The values in this table come from PBE+D3(BJ) calculations in VASP 6.6.1 and cover the layer spacing and minimum direct gap of 17 sheets that contain iodine.

```
crystal                           form  layer spacing (Å)  minimum direct gap (eV)
CuI       turned 180°, I over a hollow              7.082                    1.863
LiAuI4                        2 layers              6.383                    0.751
SbAsI6                        2 layers              6.759                    2.037
In2SbI                        3 layers              8.796                    0.660
CdGeI4                        2 layers              6.868                    2.371
InAgI4                        2 layers              6.744                    0.736
Sb2SeSI2                      2 layers             10.194                    1.462
CuAgI2                        2 layers              6.210                    1.465
Hf2IBrN2        turned 180°, I over Hf             10.086                    1.865
MgPb3I8                       2 layers              6.959                    2.581
Mg4I5Br3                      2 layers              6.740                    3.683
MgZnI4                        2 layers              6.801                    2.251
ZrTiI2N2                      2 layers              9.146                    0.340
Sb2I3Cl3                      2 layers              6.474                    1.835
ZrHfI2N2                      3 layers             10.405                    1.826
Sb2S2IBr                      2 layers              8.340                    1.667
Zn2PI               parallel, I over I              7.037                    0.729
```

Mg4I5Br3 has the largest minimum direct gap in the table, at 3.683 eV, and ZrTiI2N2 the smallest, at 0.340 eV. We find no clear link between the layer spacing and the minimum direct gap in this set. Among the 3 crystals that contain magnesium, the mean minimum direct gap is 2.838 eV, against 1.401 eV for all other entries. A close match in layer spacing (6.868 Å for CdGeI4, 6.744 Å for InAgI4) comes with a clear difference in minimum direct gap (2.371 eV for CdGeI4, 0.736 eV for InAgI4).